# Longitudinal speed of sound, Young's modulus, Poisson's ratio and Debye temperature of crystals that contain gallium

The table below lists the longitudinal speed of sound, Young's modulus, Poisson's ratio and Debye temperature of 11 crystals that contain gallium, as calculated with LDA in VASP.

<table>
<tr><th>crystal</th><th>structure</th><th>longitudinal speed of sound (km/s)</th><th>Young's modulus (GPa)</th><th>Poisson's ratio</th><th>elastic Debye temperature (K)</th></tr>
<tr><td>GaB2PN2</td><td>I-4m2</td><td>10.11</td><td>410.7</td><td>0.20</td><td>968.72</td></tr>
<tr><td>GaInO3</td><td>R3c</td><td>6.48</td><td>215.5</td><td>0.31</td><td>510.00</td></tr>
<tr><td>AlGaIn2N4</td><td>Pm</td><td>6.68</td><td>209.4</td><td>0.30</td><td>512.39</td></tr>
<tr><td>Al2GaIn3N6</td><td>P31m</td><td>6.75</td><td>201.3</td><td>0.30</td><td>511.49</td></tr>
<tr><td>Ga3As2P</td><td>P3m1</td><td>5.33</td><td>121.3</td><td>0.24</td><td>369.48</td></tr>
<tr><td>Ga4SbAs3</td><td>P-43m</td><td>4.73</td><td>103.0</td><td>0.25</td><td>315.12</td></tr>
<tr><td>GaIn2P3</td><td>I-4m2</td><td>5.21</td><td>99.6</td><td>0.28</td><td>334.66</td></tr>
<tr><td>Ga2InAs2P</td><td>P3m1</td><td>4.85</td><td>99.1</td><td>0.27</td><td>318.15</td></tr>
<tr><td>Al2GaSbP2</td><td>P3m1</td><td>5.73</td><td>96.9</td><td>0.28</td><td>372.49</td></tr>
<tr><td>AlGaIn2Sb2As2</td><td>Pmm2</td><td>4.19</td><td>72.3</td><td>0.29</td><td>250.44</td></tr>
<tr><td>AlGaIn2Sb4</td><td>Pmm2</td><td>3.95</td><td>66.3</td><td>0.28</td><td>229.99</td></tr>
</table>

Of the crystals listed, GaInO3 has the highest Poisson's ratio, 0.31, and GaB2PN2 the lowest, 0.20. No clear connection between the longitudinal speed of sound and the Poisson's ratio can be seen among these crystals. A mean Poisson's ratio of 0.29 is found for the 7 crystals that contain indium, compared with 0.24 for the rest.